Calculated density of states near the Fermi level and lattice parameter a of crystals of space group P4/nmm that contain antimony

With PBE in GPAW, the density of states near the Fermi level and lattice parameter a were calculated for 8 crystals of space group P4/nmm that contain antimony. The table collects the results.

```
crystal   DOS within 0.2 eV of the Fermi level (states/eV per atom)  a (Å)
Mn2Sb                                                           0.9  3.928
Fe2Sb                                                           0.8  3.993
NaMnSb                                                          0.6  4.409
Au2Sb                                                           0.4  4.253
Zn2Sb                                                           0.4  4.442
LaPd2Sb2                                                        0.4  4.693
YAgSb2                                                          0.3  4.324
NaZnSb                                                          0.1  4.463
```

As a tendency, lattice parameter a drops as density of states near the Fermi level grows. Entries with a higher density of states near the Fermi level generally show a smaller lattice parameter a. Not every pair follows this. NaMnSb has a higher density of states near the Fermi level than Au2Sb, 0.6 states/eV per atom against 0.4 states/eV per atom, yet its lattice parameter a is larger: 4.409 Å against 4.253 Å. Of all entries, LaPd2Sb2 has the largest lattice parameter a (4.693 Å) and Mn2Sb the smallest (3.928 Å).